In what follows, 18 crystals that contain fluorine are compared by their band gap, Young's modulus, maximum atomic spin moment and transverse speed of sound, all calculated with PBEsol in the unnamed code.

| crystal | band gap (eV) | Young's modulus (GPa) | max. spin moment of an atom (μB) | transverse speed of sound (km/s) |
|---|---|---|---|---|
| RePbF6 (R-3m) | 1.2 | 29 | 1.68 | 1.2 |
| TiMnF6 (R-3) | 1.2 | 37 | 4.29 | 2.5 |
| Na4CuPdF8 (P-1) | 0.4 | 43 | 0.70 | 2.1 |
| MnFeF6 (R-3) | 0.0 | 46 | 3.63 | 2.7 |
| BaReF6 (R-3m) | 1.6 | 59 | 1.69 | 1.9 |
| BaSrMn2F12 (R-3m) | 2.3 | 64 | 2.48 | 2.3 |
| CaMnF6 (Fm-3m) | 2.4 | 66 | 2.47 | 3.1 |
| CoPtF6 (R-3) | 0.4 | 68 | 2.59 | 2.1 |
| KMnF3 (cubic perovskite) | 2.3 | 75 | 4.06 | 2.9 |
| MnF2 (rutile) | 2.0 | 75 | 4.10 | 2.6 |
| MnCoF6 (R-3) | 0.0 | 75 | 2.57 | 3.0 |
| KCoF3 (cubic perovskite) | 0.0 | 83 | 2.55 | 2.8 |
| MnNiF6 (R-3) | 0.9 | 86 | 2.58 | 3.1 |
| FeF2 (rutile) | 0.2 | 91 | 3.27 | 2.8 |
| MnZnF6 (Fm-3m) | 1.5 | 96 | 2.48 | 3.2 |
| MgMnF6 (Fm-3m) | 2.0 | 104 | 2.45 | 3.7 |
| Sr2MnInO5F (Pmmm) | 0.0 | 184 | 2.35 | 3.5 |
| Sr2MnAlO5F (Pmmm) | 0.0 | 279 | 2.32 | 4.6 |

In general, a higher Young's modulus goes together with a higher transverse speed of sound, though not in every case. An exception appears with CoPtF6 and MnFeF6. Although CoPtF6 has the higher Young's modulus (68 GPa against 46 GPa), its transverse speed of sound of 2.1 km/s is lower than the 2.7 km/s of MnFeF6. Among the 12 crystals that contain manganese, the mean transverse speed of sound is 3.1 km/s, compared with 2.1 km/s for the remaining ones.